### Exercise on lutetium-doped crystals that contain oxygen: distance to the site's neighbours, gap between filled and empty levels and change in volume per atom

Using the unnamed code at the r2SCAN+rVV10 level, we computed the distance to the site's neighbours, gap between filled and empty levels and change in volume per atom of 7 lutetium-doped crystals that contain oxygen. The table collects these results.

| crystal | crystal structure | defect | mean distance to neighbours (Å) | gap between filled and empty levels (eV) | change in volume (%) |
|---|---|---|---|---|---|
| LaAlO3 | R-3c | Lu-doped, cell of 40 atoms | 2.6323 | 4.61 | −0.8 |
| Y2O3 | C2/m | Lu-doped, cell of 30 atoms | 2.3329 | 4.55 | −0.6 |
| ZrSiO4 | I4_1/amd | Lu-doped, cell of 48 atoms | 2.2744 | 0.00 | 1.0 |
| Ba3MoO6 | C2/m | Lu-doped, cell of 40 atoms | 2.2355 | 0.00 | −3.0 |
| SrSc2O4 | Cmcm | Lu-doped, cell of 42 atoms | 2.2137 | 3.23 | 1.0 |
| MoO3 | P2_1/c | Lu-doped, cell of 32 atoms | 2.1475 | 0.85 | 4.4 |
| PbTiO3 | P4mm | Lu-doped, cell of 40 atoms | 2.1294 | 0.00 | 3.3 |

Crystals with a larger change in volume per atom mostly have a smaller distance to the site's neighbours, although this is a tendency rather than a strict rule. A counterexample is found in Lu-doped Y2O3 and Lu-doped Ba3MoO6: −0.6 % against −3.0 % in change in volume per atom, so Lu-doped Y2O3 has the larger change in volume per atom, but 2.3329 Å against 2.2355 Å in distance to the site's neighbours, so its distance to the site's neighbours is larger. The change in volume per atom is largest for Lu-doped MoO3, at 4.4 %, and smallest for Lu-doped Ba3MoO6, at −3.0 %.